**Computed density and mean nearest-neighbour distance for crystals that contain silver**

Listed below are 14 crystals that contain silver together with their density and mean nearest-neighbour distance, as calculated with PET-OMat-S using UPET. The mean atomic mass follows from the chemical formula, so it does not depend on the calculations.

```
crystal      structure  density (g/cm³)  mean atomic mass (u)  mean nearest-neighbour distance (Å)
K3CrAgSeO8        P3m1             3.37                  34.6                                1.946
In2NiAg           P3m1             8.37                  99.1                                2.729
La2CuAgSi2       P-6m2             6.17                  84.2                                2.734
Ag2PtIr           Pmm2            15.50                 150.8                                2.759
Ag5AuPt6        I4/mmm            15.94                 158.9                                2.812
GaAgSeS             Cc             5.02                  72.2                                2.412
Ag2AuGe          F-43m            11.09                 121.3                                2.868
CoNiCu4Ag2          Pm             9.25                  73.4                                2.555
GdAg2Si2        I4/mmm             7.57                  85.8                                2.595
Mn2AgPdAs2       P-4m2             7.76                  79.0                                2.597
K2AgSbBr6        Fm-3m             3.67                  78.7                                3.045
CoAgO2            R-3m             7.75                  49.7                                2.096
Hf3Ag       Cu3Au type            12.77                 160.8                                3.092
InAg              Pmma             8.72                 111.3                                2.945
```

The mean nearest-neighbour distance ranges from 1.946 Å for K3CrAgSeO8 to 3.092 Å for Hf3Ag. A crystal with a higher mean atomic mass usually also has a larger mean nearest-neighbour distance, with some exceptions. The comparison of In2NiAg with K2AgSbBr6 departs from the trend: the mean atomic mass is 99.1 u for In2NiAg and 78.7 u for K2AgSbBr6, but the mean nearest-neighbour distance is 2.729 Å and 3.045 Å, so In2NiAg has the smaller value.